**Table of defect formation energy and gap between filled and empty levels for point defects in crystals that contain calcium**

This section reports the defect formation energy and gap between filled and empty levels of 11 point defects in crystals that contain calcium. The values were calculated with GPAW 26.7.0, using PBEsol.

```
crystal,crystal structure,defect,defect formation energy (eV),gap between filled and empty levels (eV)
Ca2GeO4,P2_1/c,"Ge-on-Ca antisite (site 2 of 2), cell of 28 atoms",4.766,3.148
CaH2,Pnma,"Ca vacancy, cell of 23 atoms",3.852,2.226
CaMgTe2,P3m1,"Ca vacancy, +1.2% biaxial strain in the (0001) plane, cell of 35 atoms",4.764,0.579
CaF2,fluorite,"Ca vacancy, cell of 47 atoms",2.091,0.000
CaTiO3,cubic perovskite,"Ti-on-Ca antisite, cell of 40 atoms",4.594,0.000
CaZn2P2,P-3m1,"H interstitial, cell of 31 atoms",1.545,0.000
Ca4Te3Se,Pm-3m,"Ca vacancy (next to 6 Te), cell of 31 atoms",5.401,0.000
Ca2AsH,P4/mmm,"As vacancy, cell of 31 atoms",3.610,0.000
CaGa2S4,Cccm,"Ca vacancy, cell of 27 atoms",7.295,0.000
K3Ca2SbO6,Fddd,"Sb-on-Ca antisite, cell of 24 atoms",5.570,0.000
CsCaH3,cubic perovskite,"Ca vacancy, cell of 39 atoms",7.034,0.000
```

For the crystals listed here, the defect formation energy and the gap between filled and empty levels appear to be unrelated. For the Ge-on-Ca antisite in Ca2GeO4 and the Ca vacancy in CaMgTe2, the defect formation energies agree closely (4.766 eV and 4.764 eV), while the gap between filled and empty levels is 3.148 eV for the first and 0.579 eV for the second. Of the crystals listed, the Ca vacancy in CaGa2S4 has the highest defect formation energy, 7.295 eV, and the H interstitial in CaZn2P2 has the lowest defect formation energy, 1.545 eV.

Energies are given for neutral defects, with the pure elements as reference for the exchanged atoms.